# The work function and density of states near the Fermi level of films with (001) faces from calculation

This table covers 9 films with (001) faces. For each of them it gives the work function and density of states near the Fermi level. The values come from LDA calculations run in GPAW. The calculations used structures relaxed earlier with PBE.

| crystal | crystal structure | film | work function (eV) | DOS within 0.2 eV of the Fermi level (states/eV per atom) |
|---|---|---|---|---|
| Zr2HfN3(001) | I4/mmm | 6.9 Å | 2.511 | 0.35 |
| Al3Cu2Ag(001) | – | 13 Å, Ag at the surface | 4.441 | 0.31 |
| Mo3Si2Ge4(001) | – | 12 Å, Si at the surface | 4.595 | 0.54 |
| KFeSe2(001) | C2/c | 10.4 Å | 4.597 | 0.73 |
| MoGe2(001) | – | 12 Å, Ge at the surface | 4.675 | 0.67 |
| Ag(001) | fcc | 6.2 Å | 4.694 | 0.37 |
| Cu2Ru3(001) | – | 10 Å, Cu at the surface | 4.725 | 1.35 |
| Ru(001) | – | 10 Å, Ru at the surface | 5.174 | 1.54 |
| Mn3CoB4(001) | – | 8 Å, Co at the surface | 5.332 | 0.80 |

Sorted by work function, the table starts with Zr2HfN3(001) at 2.511 eV. It ends with Mn3CoB4(001) at 5.332 eV. Crystals with a higher density of states near the Fermi level mostly have a larger work function as well. Compare KFeSe2(001) with Ag(001). KFeSe2(001) has the higher density of states near the Fermi level of the two, 0.73 states/eV per atom against 0.37 states/eV per atom. Its work function is still smaller, 4.597 eV against 4.694 eV. This pair is an exception.